# Sulfur-doped crystals: change in volume per atom and maximum gap near the Fermi level

The change in volume per atom and maximum gap near the Fermi level of 15 sulfur-doped crystals are given in the table. All of them were obtained from calculations with PBE in Quantum ESPRESSO 7.5.

```
crystal	crystal structure	defect	change in volume (%)	max. gap near the Fermi level (eV)
BaClF	P4/nmm	S-doped, cell of 24 atoms	0.61	3.88
RbCl	R-3m	S-doped, +1% biaxial strain in the (111) plane, cell of 32 atoms	0.31	3.63
AlN	rock salt	S-doped, cell of 54 atoms	3.76	3.56
Si3N4	P6_3/m	S-doped, cell of 42 atoms	3.02	3.38
Si3Ge3N8	P-6	S-doped, cell of 28 atoms	6.39	2.28
TlCl	rock salt	S-doped, cell of 32 atoms	-2.15	2.11
BaCa2AsP	P4mm	S-doped, cell of 30 atoms	-0.01	1.62
InBF4	Pnma	S-doped, cell of 24 atoms	5.45	1.59
Si2GeN4	R3m	S-doped, cell of 28 atoms	5.30	0.91
AgCl	rock salt	S-doped, cell of 32 atoms	0.85	0.83
Sc3InN4	Fmmm	S-doped, cell of 32 atoms	3.24	0.82
ZnO	rock salt	S-doped, cell of 32 atoms	3.93	0.66
BaCd2P2	P-3m1	S-doped, cell of 30 atoms	0.90	0.58
Sc3AlN4	Pm-3m	S-doped, cell of 32 atoms	3.49	0.42
Cd4Te3Se	P3m1	S-doped, cell of 32 atoms	-2.04	0.28
```

- The maximum gap near the Fermi level ranges from 0.28 eV for S-doped Cd4Te3Se up to 3.88 eV for S-doped BaClF.
- Knowing the change in volume per atom of a crystal here tells you little about its maximum gap near the Fermi level.
- The 4 crystals that contain chlorine have a mean maximum gap near the Fermi level of 2.61 eV, the others one of 1.46 eV.